**Sheets that contain molybdenum and their calculated mean nearest-neighbour distance and layer spacing**

The table below lists the mean nearest-neighbour distance and layer spacing of 11 sheets that contain molybdenum, all calculated with PET-OMAD-S+D3(BJ) in UPET 0.3.1.

```
crystal                      form  mean nearest-neighbour distance (Å)  layer spacing (Å)
W2MoS6                   2 layers                               2.3856             5.8467
WMoS4                    2 layers                               2.3833             5.8788
W2Mo2SeS7                2 layers                               2.3933             5.9009
Mo2SeS3                  2 layers                               2.3997             5.9323
Mo3Se2S4                 2 layers                               2.4062             5.9472
WMo2Se4S2                2 layers                               2.4482             6.0909
W2MoTeS5                 2 layers                               2.4185             6.1300
MoSe2                    3 layers                               2.5021             6.2028
MoTeSe                   5 layers                               2.5726             6.3952
WMoTeSe3                 2 layers                               2.5398             6.4193
MoTeS      turned 180°, S over Te                               2.4949             6.7994
```

The mean nearest-neighbour distance is largest for MoTeSe, at 2.5726 Å, and smallest for WMoS4, at 2.3833 Å. In most of the table, the mean nearest-neighbour distance grows with the layer spacing, so that a larger layer spacing tends to come with a larger mean nearest-neighbour distance. One exception: MoTeS has a larger layer spacing than MoTeSe (6.7994 Å against 6.3952 Å), while its mean nearest-neighbour distance is smaller (2.4949 Å against 2.5726 Å).